The table below has 7 point defects in crystals that contain ruthenium in it. The columns are density of states near the Fermi level and distance to the site's neighbours. None of it is measured. It all comes from PBE runs in Quantum ESPRESSO 7.5.

| crystal | crystal structure | defect | DOS within 0.4 eV of the Fermi level (states/eV per atom) | mean distance to neighbours (Å) |
|---|---|---|---|---|
| LaAl2Ru2B | P4/mmm | 12.5% C | 0.409 | 2.0501 |
| IrRu3O8 | Pmmm | 12.5% N | 0.599 | 1.9344 |
| RuMo | WC type | Au-doped, cell of 36 atoms | 0.900 | 2.7989 |
| CoNi2RuSi8 | P4/mmm | Al-doped, cell of 24 atoms | 0.259 | 2.5705 |
| NiRuSi4 | P4/mmm | Mn-doped, cell of 24 atoms | 0.422 | 2.3805 |
| Al4NiCu2Ru | Cmmm | 12.5% Pd | 0.379 | 2.7571 |
| LaRu2P2 | I4/mmm | 25% Ag | 0.690 | 2.4902 |

For the density of states near the Fermi level, the two ends are Au-doped RuMo at 0.900 states/eV per atom and Al-doped CoNi2RuSi8 at 0.259 states/eV per atom. What about the distance to the site's neighbours and the density of states near the Fermi level? In this table I don't see a clear link between them. Now group them. Crystals that contain nickel: 3 of them, mean density of states near the Fermi level 0.353 states/eV per atom. All the others: mean density of states near the Fermi level 0.649 states/eV per atom.